## Calculated maximum atomic spin moment and degree of spin polarisation near the Fermi level for crystals of three elements

Calculations with r2SCAN in GPAW 26.7.0 gave maximum atomic spin moment and degree of spin polarisation near the Fermi level for 11 crystals of three elements, as tabulated below. All structures had been relaxed with PBE before these calculations. Mean atomic mass is taken from the formula and is not an output of the calculations.

```
crystal      structure  max. spin moment of an atom (μB)  mean atomic mass (u)  degree of spin polarisation (%)
MnTlNi2        Heusler                               3.9                 94.18                            50.05
MnNi2Sn        Heusler                               3.8                 72.76                            24.57
MnInNi2        Heusler                               3.8                 71.79                            52.06
MnCrSe2          P-3m1                               4.1                 66.22                            29.24
LaMn2Si2        I4/mmm                               2.3                 60.99                            41.61
CoMoSi    half-Heusler                               0.5                 60.99                            86.72
Mn3SnC           Pm-3m                               2.8                 59.11                            50.91
TaVO4             Cmmm                               1.8                 49.31                            99.88
Mn3ZnC           Pm-3m                               3.2                 48.44                             2.96
ScCo3P2         P6/mmm                               0.1                 47.28                            23.71
LaCeH6            R-3m                               0.9                 35.63                            99.59
```

MnCrSe2 has the largest maximum atomic spin moment, 4.1 μB, and ScCo3P2 the smallest, 0.1 μB. In most pairs of crystals, the one with the higher mean atomic mass also has the larger maximum atomic spin moment. An exception: CoMoSi has a mean atomic mass of 60.99 u against 48.44 u for Mn3ZnC, so the higher value, but a maximum atomic spin moment of 0.5 μB against 3.2 μB, which is smaller.